## Calculated gap between filled and empty levels, distance to the site's neighbours and change in volume per atom: gallium-doped crystals

This table gives calculated values of the gap between filled and empty levels, distance to the site's neighbours and change in volume per atom for 8 gallium-doped crystals. All values come from PBE calculations run in the unnamed code.

```
crystal,crystal structure,defect,gap between filled and empty levels (eV),mean distance to neighbours (Å),change in volume (%)
SnPbTeS,R3m,"Ga-doped, cell of 28 atoms",0.000,2.92,-3.58
ZrPtSn,half-Heusler,"Ga-doped, cell of 48 atoms",0.000,2.73,-0.40
NaZnP,P4/nmm,"Ga-doped, +3% biaxial strain in the (001) plane, cell of 24 atoms",0.000,2.51,-0.31
Si7Ge,Pm,"Ga-doped, cell of 32 atoms",0.000,2.43,0.40
In7Sb3As4,C2,"Ga-doped, cell of 28 atoms",0.021,2.59,-1.50
AlInAs2,Ima2,"Ga-doped, cell of 32 atoms",0.342,2.51,0.11
AlInP2,P-4m2,"Ga-doped, cell of 32 atoms",1.470,2.41,0.06
In2SiGeO7,Cm,"Ga-doped, cell of 44 atoms",2.287,2.05,-1.95
```

Ga-doped Si7Ge (distance to the site's neighbours 2.43 Å, gap between filled and empty levels 0.000 eV) and Ga-doped AlInP2 (distance to the site's neighbours 2.41 Å, gap between filled and empty levels 1.470 eV) show that two crystals with nearly equal distance to the site's neighbours can differ clearly in gap between filled and empty levels. On the whole, the gap between filled and empty levels falls as the distance to the site's neighbours rises: where the distance to the site's neighbours is larger, the gap between filled and empty levels is mostly smaller.

One exception is Ga-doped In7Sb3As4, whose distance to the site's neighbours of 2.59 Å is larger than the 2.43 Å of Ga-doped Si7Ge, whilst its gap between filled and empty levels, 0.021 eV, is larger than 0.000 eV. Among the crystals in the table, 4 contain indium. Their mean gap between filled and empty levels is 1.030 eV, compared with 0.000 eV for all others.